**Table of band gap, ionisation energy and electron affinity for single layers**

The table lists the band gap, ionisation energy and electron affinity of 11 single layers, calculated with PW91 in VASP 6.6.1. The crystal structures were relaxed beforehand with PBEsol.

| crystal | band gap (eV) | ionisation energy (eV) | electron affinity (eV) |
|---|---|---|---|
| HgGeI4 | 1.018 | 5.86 | 4.843 |
| MoTe2 | 1.218 | 4.92 | 3.706 |
| Mo3Te2Se4 | 1.401 | 5.12 | 3.718 |
| MoSe2 | 1.585 | 5.36 | 3.776 |
| ZnGeI4 | 1.597 | 5.62 | 4.023 |
| In12TeSe10S | 1.737 | 5.97 | 4.238 |
| CdGeI4 | 1.992 | 5.86 | 3.866 |
| Al6Se5S | 2.080 | 5.99 | 3.906 |
| Al4Ga2Se5S | 2.180 | 5.99 | 3.813 |
| MgGeI4 | 2.463 | 5.81 | 3.348 |
| AlClO | 5.937 | 7.93 | 1.992 |

As a rule, a higher ionisation energy goes with a larger band gap, though not in every case. Compare HgGeI4 with MoSe2: ionisation energy 5.86 eV against 5.36 eV, band gap 1.018 eV against 1.585 eV. The ionisation energy of HgGeI4 is higher, yet its band gap is smaller. Ionisation energy ranges from 4.92 eV for MoTe2 to 7.93 eV for AlClO.